The table below lists the formation energy and mean nearest-neighbour distance of 18 crystals of space group Cmmm, all calculated with LDA in the unnamed plane-wave code.

| crystal | formation energy (eV/atom) | mean nearest-neighbour distance (Å) |
|---|---|---|
| Ta2O5 | -3.14 | 1.9210 |
| Al2CoCu | -0.31 | 2.4149 |
| Fe2NiPt | -0.07 | 2.5347 |
| ZrTiSi2 | -0.60 | 2.6090 |
| Al3Ni5 | -0.61 | 2.4001 |
| Co3NiSi8 | -0.61 | 2.2771 |
| NbSbO4 | -2.23 | 2.0142 |
| NbAsO4 | -2.17 | 1.9870 |
| TaW | -0.08 | 2.7424 |
| TiWO4 | -2.80 | 1.9527 |
| Co3IrSi8 | -0.59 | 2.2891 |
| Co3MoSi8 | -0.37 | 2.2938 |
| ZnGa2As2 | 0.11 | 2.5951 |
| PdIr3Si8 | -0.52 | 2.4395 |
| Pb3TeS2 | -0.46 | 2.9631 |
| BaSrHf2O6 | -3.69 | 2.1822 |
| AlAu | -0.33 | 2.6289 |
| NbPO4 | -2.42 | 1.7494 |

The largest mean nearest-neighbour distance in the table belongs to Pb3TeS2 (2.9631 Å). The smallest mean nearest-neighbour distance belongs to NbPO4 (1.7494 Å). Crystals with a higher formation energy tend to have a larger mean nearest-neighbour distance as well, though there are exceptions. Exceptions exist. For Fe2NiPt, the formation energy is -0.07 eV/atom and the mean nearest-neighbour distance 2.5347 Å, for Pb3TeS2 they are -0.46 eV/atom and 2.9631 Å, so the formation energy of Fe2NiPt is higher while its mean nearest-neighbour distance is smaller. With one element replaced by its heavier group neighbour at each step, the mean nearest-neighbour distance climbs throughout: NbPO4 1.7494 Å, NbAsO4 1.9870 Å, NbSbO4 2.0142 Å.